# Comparing gap between filled and empty levels and maximum atomic spin moment across point defects in crystals that contain oxygen

The gap between filled and empty levels and maximum atomic spin moment shown below were not measured but calculated, with PBEsol+D3(BJ) in GPAW, for 9 point defects in crystals that contain oxygen. For these calculations we started from crystal structures that had been relaxed with PBEsol.

| crystal | crystal structure | defect | gap between filled and empty levels (eV) | max. spin moment of an atom (μB) |
|---|---|---|---|---|
| AlGaO3 | – | Hg-doped, sheet, cell of 35 atoms | 0.000 | 0.1 |
| Si2GeO6 | C2 | Bi-doped, cell of 36 atoms | 0.424 | 0.1 |
| AlGaIn2O6 | R3 | Hg-doped, cell of 40 atoms | 0.000 | 0.2 |
| SiGeN2O | P2_1 | 25% F | 0.466 | 0.2 |
| GeSnO4 | Cmmm | P-doped, cell of 24 atoms | 0.000 | 0.3 |
| InGaZnO4 | R3m | In vacancy, cell of 27 atoms | 0.000 | 0.3 |
| SnSiO4 | C222_1 | 12.5% P | 0.722 | 0.3 |
| LiAlO2 | P4_12_12 | Al vacancy, cell of 31 atoms | 0.314 | 0.4 |
| Mg2ZnO3 | P-3m1 | Au-doped, cell of 24 atoms | 0.034 | 0.5 |

It is worth checking whether the maximum atomic spin moment and the gap between filled and empty levels are related, but in this table there is no clear connection between them. Averaged over the 3 crystals that contain silicon, the gap between filled and empty levels is 0.537 eV. For all the other crystals, the average is 0.058 eV.